The table lists the maximum zone-centre phonon frequency without LO shift and band gap of 8 crystals that contain cadmium. All values were calculated with PBE in Quantum ESPRESSO.

```
crystal,structure,"max. phonon at Γ, no LO shift (cm⁻¹)",band gap (eV)
CdCO3,R-3c,1353.64,2.602
Mg3CdF8,Pm-3m,467.90,4.551
La2CdP2Te,P-6m2,352.07,1.185
Cd2SeS,Pmn2_1,260.40,0.629
MnCdS2,P-3m1,258.34,0.324
ZnCdTe2,P-4m2,163.62,0.725
TaCd3,Cu3Au type,161.83,0.000
Hf2CdAg,P4mm,155.58,0.000
```

Sorting by maximum zone-centre phonon frequency without LO shift roughly sorts the crystals by band gap as well. Where the maximum zone-centre phonon frequency without LO shift is higher, the band gap is usually larger. The trend does not hold for CdCO3 and Mg3CdF8. CdCO3 has a higher maximum zone-centre phonon frequency without LO shift than Mg3CdF8 (1353.64 cm⁻¹ and 467.90 cm⁻¹). Its band gap of 2.602 eV is still smaller than the 4.551 eV of Mg3CdF8. The band gaps in this study come from PBE. Such band gaps are usually smaller than measured ones.